Table of mean nearest-neighbour distance, formation energy, density of states near the Fermi level and density for crystals of space group P-6m2

The following table summarises mean nearest-neighbour distance, formation energy, density of states near the Fermi level and density for 7 crystals of space group P-6m2. The values were computed in Quantum ESPRESSO at the RPBE level. It is known that RPBE usually gives slightly too large volumes and, as a result, slightly too low densities.

```
crystal,mean nearest-neighbour distance (Å),formation energy (eV/atom),DOS within 0.2 eV of the Fermi level (states/eV per atom),density (g/cm³)
HfWN2,2.22,-0.695,0.144,14.4
WMoN2,2.19,-0.059,0.558,12.3
TaNbN2,2.24,-0.993,0.061,11.3
VWN2,2.14,-0.548,0.517,11.3
TaNbC2,2.28,-0.213,0.857,10.5
TaNbP2,2.55,-0.947,0.183,8.6
Cd2BiCl,2.98,-0.316,0.292,5.5
```

Crystals with a larger mean nearest-neighbour distance tend to have a lower density, though not without exceptions. One departure from this is found for HfWN2 compared with VWN2. The mean nearest-neighbour distance is larger for HfWN2 (2.22 Å against 2.14 Å), but the density is higher (14.4 g/cm³ against 11.3 g/cm³). The largest mean nearest-neighbour distance in the table is found for Cd2BiCl (2.98 Å), the smallest for VWN2 (2.14 Å).